Listed here are 12 gold-doped crystals, each with its substitution energy, change in volume per atom and distance to the site's neighbours as calculated in UPET 0.3.1 at the PET-OMAD-S level.

| crystal | crystal structure | defect | substitution energy (eV) | change in volume (%) | mean distance to neighbours (Å) |
|---|---|---|---|---|---|
| CaMg3 | Fm-3m | Au-doped, cell of 32 atoms | -0.77 | -2.557 | 2.99 |
| Mg2Cd3Ag3 | P-6m2 | Au-doped, cell of 24 atoms | -0.59 | -0.987 | 2.92 |
| InAg3 | Cu3Au type | Au-doped, cell of 32 atoms | -0.18 | 0.000 | 2.93 |
| Pt | fcc | Au-doped, cell of 27 atoms | 0.30 | 0.445 | 2.78 |
| LaRu2Si2 | I4/mmm | Au-doped, cell of 25 atoms | 0.33 | 0.425 | 2.51 |
| CdGeP2 | I-42d | Au-doped, cell of 32 atoms | 0.37 | -1.164 | 2.41 |
| Mg2HgTe2Se | I-4m2 | Au-doped, cell of 30 atoms | 0.73 | -1.056 | 2.70 |
| Sn4Pb2Te3Se3 | P2/m | Au-doped, cell of 24 atoms | 1.10 | -2.101 | 2.95 |
| ZnTe | wurtzite | Au-doped, cell of 36 atoms | 1.24 | 0.370 | 2.68 |
| CaCu2O3 | Pmmn | Au-doped, cell of 48 atoms | 1.37 | 1.320 | 2.05 |
| CdZnS2 | P-4m2 | Au-doped, cell of 32 atoms | 2.00 | -0.885 | 2.45 |
| HfN | rock salt | Au-doped, cell of 54 atoms | 6.14 | 0.805 | 2.41 |

The highest substitution energy in the table belongs to Au-doped HfN (6.14 eV), and the lowest to Au-doped CaMg3 (-0.77 eV). On the whole, the distance to the site's neighbours runs against the substitution energy: where the substitution energy is higher, the distance to the site's neighbours tends to be smaller. Au-doped Sn4Pb2Te3Se3 and Au-doped Pt break the pattern: Au-doped Sn4Pb2Te3Se3 has the higher substitution energy of the two (1.10 eV versus 0.30 eV), and still its distance to the site's neighbours (2.95 Å) is larger than that of Au-doped Pt (2.78 Å). For the 3 crystals that contain magnesium, the substitution energy averages -0.21 eV, whereas the other crystals come to 1.41 eV on average.

The defects are neutral, and their energies refer to atoms exchanged with the pure elements.